This page collects 10 point defects in crystals that contain silicon together with their distance to the site's neighbours, change in volume per atom and density of states near the Fermi level, which we calculated with SCAN using VASP.

```
crystal    crystal structure                      defect  mean distance to neighbours (Å)  change in volume (%)  DOS within 0.4 eV of the Fermi level (states/eV per atom)
TiTaSi2                P-6m2                      25% Zr                            2.838                  2.81                                                       0.46
Si7Ge                   R-3m  Sb-doped, cell of 32 atoms                            2.701                  2.41                                                       0.44
WSi2                  I4/mmm                      25% Bi                            2.824                 18.70                                                       0.29
CaSi                    Cmcm                      25% Ga                            2.519                  2.82                                                       0.29
SiGeSn2                  R3m                      25% Sb                            2.631                  1.82                                                       0.26
TaWSi3Ge                Amm2  Sb-doped, cell of 36 atoms                            2.759                  1.72                                                       0.25
CaSi2                   R-3m                      25% Sc                            2.833                 -4.99                                                       0.24
W3Mo2Si10               C2/m                      10% Al                            2.637                  1.11                                                       0.20
W4Si7Ge                 Amm2  As-doped, cell of 24 atoms                            2.661                  0.89                                                       0.15
Si3C2                   R-3m   B-doped, cell of 40 atoms                            1.946                  1.50                                                       0.08
```

- Of all the crystals in the table, TiTaSi2 with 25% Zr has the highest density of states near the Fermi level at 0.46 states/eV per atom, while B-doped Si3C2 has the lowest at 0.08 states/eV per atom.
- There is a general tendency for the density of states near the Fermi level to be higher in crystals whose change in volume per atom is larger, with some exceptions.
- B-doped Si3C2 and CaSi2 with 25% Sc break the pattern: B-doped Si3C2 has the larger change in volume per atom of the two (1.50 % versus -4.99 %), and still its density of states near the Fermi level (0.08 states/eV per atom) is lower than that of CaSi2 with 25% Sc (0.24 states/eV per atom).
- TiTaSi2 with 25% Zr and CaSi with 25% Ga match closely in change in volume per atom (2.81 % versus 2.82 %) but are well apart in density of states near the Fermi level, where TiTaSi2 with 25% Zr has 0.46 states/eV per atom and CaSi with 25% Ga has 0.29 states/eV per atom.